## Computed formation energy and longitudinal speed of sound of crystals that contain antimony

This table collects calculated formation energy and longitudinal speed of sound for 9 crystals that contain antimony. The method throughout is MACE-MPA-0+D3(BJ), and the program is MACE 0.3.16. The mean atomic mass is given from the formula of each crystal. No calculation of the structure enters it.

```
crystal         structure  formation energy (eV/atom)  mean atomic mass (u)  longitudinal speed of sound (km/s)
TaFeSb       half-Heusler                       -0.24                 119.5                                 5.4
TaNbSb2              Imm2                       -0.06                 129.3                                 5.1
Ga2SbP             Pmc2_1                       -0.24                  73.0                                 4.9
Ga2InSb2As             Cm                       -0.11                  95.5                                 3.8
Na2BiSbO4              C2                       -1.67                  55.1                                 3.7
K2BiSbO4               C2                       -1.68                  59.1                                 3.3
Na2Sb2Te3Se            Pm                       -0.52                  93.9                                 3.3
AuSbO4               C2/c                       -0.86                  63.8                                 3.1
Sc3SbTe4Se2            Pm                       -1.07                  92.5                                 3.1
```

The 3 crystals that contain oxygen have a mean longitudinal speed of sound of 3.4 km/s. For the others the mean is 4.3 km/s. The formation energy and the longitudinal speed of sound tend to go together here. Where the formation energy is higher, the longitudinal speed of sound is mostly higher as well. One exception is AuSbO4. Its formation energy is higher than that of Na2BiSbO4 (-0.86 eV/atom against -1.67 eV/atom), yet its longitudinal speed of sound is lower (3.1 km/s against 3.7 km/s). The same departure from the tendency also appears for Sc3SbTe4Se2 and K2BiSbO4: the formation energy of Sc3SbTe4Se2 is higher (-1.07 eV/atom versus -1.68 eV/atom), but its longitudinal speed of sound is lower, at 3.1 km/s compared with 3.3 km/s.